Below are the Poisson's ratio, Young's modulus and minimum optical phonon frequency for 10 crystals that contain gold, calculated with PET-OMAD-S as implemented in UPET 0.3.1.

| crystal | structure | Poisson's ratio | Young's modulus (GPa) | min. optical phonon at Γ (cm⁻¹) |
|---|---|---|---|---|
| SrCuAuGe2 | I-4m2 | 0.3838 | 52.68 | 20.36 |
| TiAlAu | half-Heusler | 0.2911 | 167.44 | 227.48 |
| CdAu3 | Cu3Au type | 0.4317 | 53.77 | 71.08 |
| Mg2AlAuTe4 | I-42m | 0.3572 | 37.18 | 23.03 |
| ScAu2 | I4/mmm | 0.3241 | 135.94 | 98.13 |
| Cu5AuSn4Bi2 | Cm | 0.3402 | 79.27 | 35.73 |
| InAu2 | I4/mmm | 0.4546 | 28.51 | 79.21 |
| MgAu2SnSe4 | C2/m | 0.3696 | 41.17 | 45.32 |
| CuAgAu | I4mm | 0.3716 | 107.43 | 86.80 |
| SrAuO2 | P4/mmm | 0.3084 | 117.63 | 15.40 |

The Poisson's ratio spans from 0.2911 for TiAlAu up to 0.4546 for InAu2. On the whole, a higher Poisson's ratio goes along with a lower Young's modulus in this set. This does not hold for CdAu3 and Mg2AlAuTe4: the Poisson's ratio of CdAu3 is higher (0.4317 compared with 0.3572), but its Young's modulus is higher, 53.77 GPa against 37.18 GPa.